Crystals of space group Cm and their calculated Poisson's ratio and formation energy

For 8 crystals of space group Cm, the table reports Poisson's ratio and formation energy as obtained from calculations with MACE-MPA-0. These calculations were carried out in MACE 0.3.16. Not every crystal considered here is known to be producible. Calculations of this type cannot decide that question, and some of the crystals exist only in theory.

```
crystal      Poisson's ratio  formation energy (eV/atom)
TaNbC2                0.3760                      −0.228
GaIn5Sb3As3           0.3126                      −0.166
Ni7PdSi8              0.3085                      −0.502
YAl3PN3               0.3021                      −1.217
Cs4TeSe5              0.2934                      −0.860
Li3AlGaInO6           0.2458                      −2.232
VW2Si4Ge2             0.2094                      −0.268
YSc4AlN6              0.2034                      −1.703
```

TaNbC2 shows the highest Poisson's ratio in the table, with 0.3760. YSc4AlN6 lies at the other end, with 0.2034. Crystals with a higher Poisson's ratio tend to have a higher formation energy. One exception concerns YAl3PN3 and VW2Si4Ge2. Of the two, YAl3PN3 has the higher Poisson's ratio, at 0.3021 compared with 0.2094. Its formation energy of −1.217 eV/atom is nevertheless lower than the −0.268 eV/atom found for VW2Si4Ge2.